The table below lists the density of states near the Fermi level and work function of 15 films with (11-20) faces. All values were calculated with PBE in SIESTA. Before these calculations, all structures were relaxed with LDA.

```
crystal             crystal structure                    film  DOS within 0.2 eV of the Fermi level (states/eV per atom)  work function (eV)
ZrHfN2(11-20)                   P-6m2                   7.8 Å                                                       0.53               3.203
HfTiTaN3(11-20)                  P3m1                   4.6 Å                                                       0.56               3.276
NbN(11-20)                          –  9 Å, Nb at the surface                                                       0.55               3.634
WMoN2(11-20)                     P3m1                   7.2 Å                                                       0.43               3.929
TaNb2N3(11-20)                      –  9 Å, Ta at the surface                                                       0.55               4.052
Al4CuRu(11-20)                   R-3m                   6.1 Å                                                       0.62               4.128
WN(11-20)                     WC type                   8.5 Å                                                       0.49               4.133
NiCu3(11-20)                     R-3m                   7.4 Å                                                       0.65               4.211
Ge3C(11-20)                      P3m1                   3.6 Å                                                       0.17               4.266
Al3CoAu(11-20)                   P3m1                   4.1 Å                                                       0.64               4.360
Al5Ni2Cu2Pt(11-20)               P3m1                   6.0 Å                                                       0.45               4.421
Al3NiPd(11-20)                   P3m1                   8.1 Å                                                       0.38               4.423
Nb2GaN3(11-20)                      –  9 Å, Ga at the surface                                                       0.26               4.515
CoIr(11-20)                      R-3m                   5.2 Å                                                       1.47               4.556
CoNiSi4(11-20)                   R-3m                   5.6 Å                                                       0.57               4.714
```

Knowing the work function of a crystal in this table says little about its density of states near the Fermi level.